The table lists the volume per atom and density of 9 crystals of two elements, calculated with PBE in VASP 6.6.1. The mean atomic mass is not a calculated result but follows from the formula.

```
crystal  structure  volume per atom (Å³)  density (g/cm³)  mean atomic mass (u)
TaAs      P6_3/mmc                 21.97              9.7                   128
LiSm        P4/nmm                 26.68              4.9                    79
Pt2B      P6_3/mmc                 13.04             17.0                   134
LiBe2        P-6m2                  9.42              1.5                     8
Zr4Si3       I-43m                 19.25              5.5                    64
MoH6         P-3m1                 10.30              2.3                    15
ZrH5            Cm                  6.75              3.9                    16
ZrH5          Fmmm                  6.59              4.0                    16
Sc5S         P-6m2                 22.95              3.1                    43
```

At 17.0 g/cm³, the density of Pt2B is the highest in the set, and at 1.5 g/cm³, that of LiBe2 is the lowest. In most pairs, the crystal with the higher mean atomic mass also has the higher density. The tendency fails for Sc5S and ZrH5 (Fmmm). Although Sc5S has the higher mean atomic mass, 43 u against 16 u, its density of 3.1 g/cm³ is lower than the 4.0 g/cm³ of ZrH5 (Fmmm). Sc5S has heavier atoms than ZrH5 (Fmmm) yet the lower density. The explanation is its volume per atom of 22.95 Å³, against 6.59 Å³. Density is mean atomic mass divided by volume per atom, so a larger volume can outweigh heavier atoms.